**Crystals of space group Imm2 that contain oxygen: calculated density, formation energy and shear modulus**

For 9 crystals of space group Imm2 that contain oxygen we calculated the density, formation energy and shear modulus with SevenNet-l3i5, using SevenNet 0.13.0. The results are collected in the table below.

| crystal | density (g/cm³) | formation energy (eV/atom) | shear modulus (GPa) |
|---|---|---|---|
| Al4AgAu3O8 | 8.41 | -1.9154 | 63.2 |
| KRu2BiO6 | 7.23 | -1.0677 | 20.4 |
| Hf2Si4SnPbO16 | 6.98 | -2.3467 | 109.1 |
| HfGa2Cu2SnO8 | 6.87 | -1.6043 | 26.6 |
| Al4Ag3AuO8 | 6.85 | -1.9497 | 56.6 |
| BaSrCuO3 | 5.70 | -2.0001 | 45.4 |
| TiSiGeSnO8 | 5.36 | -2.1458 | 115.2 |
| Mg2Zn2SiGeO8 | 4.72 | -2.1170 | 79.0 |
| MgSc2ZnAl2O8 | 3.90 | -2.9013 | 77.7 |

Of the crystals listed, TiSiGeSnO8 has the highest shear modulus (115.2 GPa) and KRu2BiO6 has the lowest shear modulus (20.4 GPa). The table shows an inverse tendency between formation energy and shear modulus. A higher formation energy mostly comes with a lower shear modulus. A counterexample: Al4AgAu3O8 (formation energy -1.9154 eV/atom, shear modulus 63.2 GPa) and BaSrCuO3 (formation energy -2.0001 eV/atom, shear modulus 45.4 GPa). The formation energy of Al4AgAu3O8 is higher, yet its shear modulus is higher. TiSiGeSnO8 and MgSc2ZnAl2O8 are a further exception. The formation energy is higher for TiSiGeSnO8 (-2.1458 eV/atom) than for MgSc2ZnAl2O8 (-2.9013 eV/atom), but the shear modulus does not follow, since 115.2 GPa for TiSiGeSnO8 is higher than 77.7 GPa for MgSc2ZnAl2O8. Averaged over the 3 crystals that contain silicon, the shear modulus is 101.1 GPa, compared with 48.3 GPa for the remaining crystals.